Calculated volume per atom and electronic permittivity of crystals that contain fluorine

For 16 crystals that contain fluorine, the table lists volume per atom and electronic permittivity as calculated at the r2SCAN level in the unnamed plane-wave code. The mean atomic mass needs no calculation. I derived it from the formula of each crystal.

```
crystal             structure  volume per atom (Å³)  electronic relative permittivity  mean atomic mass (u)
PbIF                   P4/nmm                  27.7                             5.137                   118
BaYSe2F                P4/mmm                  27.2                             5.027                    81
Ba2CuO2F                 R-3m                  21.5                             3.493                    65
Ba4I2BrClF4              I4mm                  27.6                             3.137                    83
Ba2IClF2                 P4mm                  27.4                             3.053                    79
Cs2PtCl3F3               Fmm2                  26.2                             2.638                    69
KCdCO3F                 P-6m2                  13.9                             2.627                    33
BaF2                    P-62m                  17.8                             2.469                    58
Ba4ClF7                    Pm                  20.6                             2.447                    60
ZnF2                 P4_2/mnm                  11.5                             2.417                    34
Ca4ClF7                    Pm                  15.3                             2.295                    27
RbBe2BO3F2                R32                  12.5                             2.162                    22
Mg3ZnF8                  Immm                  11.0                             2.057                    24
KMgF3        cubic perovskite                  12.6                             2.026                    24
NaLi3F4                 Pm-3m                   9.3                             1.930                    15
NaBF4                    Cmcm                  11.6                             1.757                    18
```

The electronic permittivity is highest for PbIF and lowest for NaBF4. Where the electronic permittivity is higher, the mean atomic mass tends to be higher too. The tendency does not hold for Ba2CuO2F and Ba2IClF2. Although Ba2CuO2F has the higher electronic permittivity, 3.493 compared with 3.053, its mean atomic mass of 65 u is lower than the 79 u of Ba2IClF2. KCdCO3F and Ba4ClF7 likewise go against the tendency. Although KCdCO3F has the higher electronic permittivity of the two, at 2.627 versus 2.447 for Ba4ClF7, its mean atomic mass of 33 u is lower than that of Ba4ClF7, which is 60 u. Taking only the 3 crystals that contain iodine, the mean electronic permittivity is 3.776, compared with 2.565 for all other entries.